Here are 13 crystals that contain molybdenum, each with its density and volume per atom. The numbers come from calculations with revPBE, run in SIESTA 5.4.2.

| crystal | structure | density (g/cm³) | volume per atom (Å³) |
|---|---|---|---|
| WMoO6 | P4/mmm | 5.523 | 14.12 |
| Sr3Mo2O7 | I4/mmm | 5.601 | 14.00 |
| MoSi2 | P6_222 | 6.168 | 13.65 |
| TiMo | Cmmm | 7.331 | 16.29 |
| HfMoN2F2 | P-4m2 | 8.273 | 11.39 |
| MoC | WC type | 8.534 | 10.50 |
| TiCo4Mo | F-43m | 8.556 | 12.28 |
| MoN | P6_3/mmc | 8.953 | 10.20 |
| NbMo | Cmmm | 9.197 | 17.05 |
| InMo | CsCl type | 9.301 | 18.81 |
| WMo7N8 | Cm | 9.778 | 10.27 |
| TiRe2Mo | Heusler | 13.852 | 15.47 |
| W4MoN5 | P-6m2 | 14.337 | 10.44 |

Knowing the density of a crystal here says little about its volume per atom. Density is mass per volume, counted atom by atom. The mean atomic mass in u, divided by the volume per atom in Å³, gives it. A factor of 1.6605 turns that into g/cm³. W4MoN5 has the highest density in the table. The lowest belongs to WMoO6.

With revPBE, crystals usually come out slightly too large. Their densities are then slightly too low.